Below are the formation energy, band gap and mean nearest-neighbour distance of 8 crystals that contain indium. They were calculated, not measured. The method was PBEsol+D3(BJ)-ATM, and the program was the unnamed code. The mean atomic mass is not a result of the calculations. It follows from the formula.

| crystal | structure | mean atomic mass (u) | formation energy (eV/atom) | band gap (eV) | mean nearest-neighbour distance (Å) |
|---|---|---|---|---|---|
| AlGaIn2O6 | P-6m2 | 42.2 | -2.11 | 1.897 | 1.95 |
| AlGaIn2S6 | P-6m2 | 51.9 | -0.75 | 0.471 | 2.41 |
| GaInS2 | P-6m2 | 62.2 | -0.64 | 1.062 | 2.41 |
| Ga3InSbP3 | R3m | 67.3 | -0.19 | 0.331 | 2.42 |
| AlGaIn2Se6 | P-6m2 | 80.0 | -0.44 | 0.000 | 2.54 |
| GaInSe2 | P-6m2 | 85.6 | -0.46 | 0.510 | 2.52 |
| In3AsP2 | P3m1 | 80.2 | -0.14 | 0.280 | 2.54 |
| GaInTe2 | P-6m2 | 109.9 | -0.22 | 0.000 | 2.66 |

Down the group, the band gap falls steadily: GaInS2 1.062 eV, GaInSe2 0.510 eV, GaInTe2 0.000 eV. The table shows a tendency. A larger band gap usually comes with a smaller mean nearest-neighbour distance. GaInSe2 does not fit this pattern when set beside AlGaIn2S6. Its band gap is larger, 0.510 eV against 0.471 eV. Its mean nearest-neighbour distance is larger, 2.52 Å against 2.41 Å.